Listed in the table are the net spin moments per atom of 8 crystals that contain oxygen, computed with LDA using the SIESTA code. The mean atomic mass in the table is not a calculated result. It follows directly from the chemical formula.

| crystal | net moment per atom (μB) | mean atomic mass (u) |
|---|---|---|
| NbMnO4 (Cmmm) | 0.45 | 35.31 |
| HfVIrWO8 (Pmmm) | 0.12 | 61.12 |
| Li8VO6 (R-3) | 0.07 | 13.50 |
| MgCu3O4 (P4/mmm) | 0.02 | 34.87 |
| V3MoO8 (C2/m) | 0.00 | 31.40 |
| ZrRu2PbO6 (P4/mmm) | 0.00 | 59.66 |
| HfV2IrO8 (C2/m) | 0.00 | 50.05 |
| CdCuSn2O6 (R3) | 0.00 | 50.94 |

In this table the net spin moment per atom and the mean atomic mass show no clear relation to each other.